**Elemental crystals compared by density, transverse speed of sound, heat capacity at 300 K and Young's modulus**

The table below gathers 9 elemental crystals and gives their density, transverse speed of sound, heat capacity at 300 K and Young's modulus, all calculated with PET-OMAD-S in UPET.

| crystal | density (g/cm³) | transverse speed of sound (km/s) | isobaric heat capacity at 300 K (J/(K·mol of atoms)) | Young's modulus (GPa) |
|---|---|---|---|---|
| Ir (hcp) | 22.74 | 2.80 | 24.5 | 460 |
| Sc (hcp) | 3.16 | 2.83 | 24.0 | 64 |
| Ga (Cmce) | 6.07 | 2.08 | 24.8 | 68 |
| Ti (hcp) | 4.76 | 3.17 | 23.3 | 125 |
| Nb (Fd-3m) | 8.46 | 1.72 | 24.2 | 72 |
| W (bcc) | 19.44 | 2.47 | 24.0 | 314 |
| Y (hcp) | 4.71 | 2.14 | 24.5 | 54 |
| C (diamond) | 3.55 | 11.51 | 6.5 | 1031 |
| Tc (hcp) | 11.62 | 2.98 | 24.1 | 276 |

Of all the crystals listed, Ga has the highest heat capacity at 300 K, namely 24.8 J/(K·mol of atoms), and C the lowest, namely 6.5 J/(K·mol of atoms). As a rule, crystals with a higher heat capacity at 300 K here have a lower transverse speed of sound, though the pattern is not without exceptions. The trend does not always hold. Ir has a higher heat capacity at 300 K than Nb (24.5 J/(K·mol of atoms) against 24.2 J/(K·mol of atoms)), yet its transverse speed of sound is higher: 2.80 km/s compared with 1.72 km/s.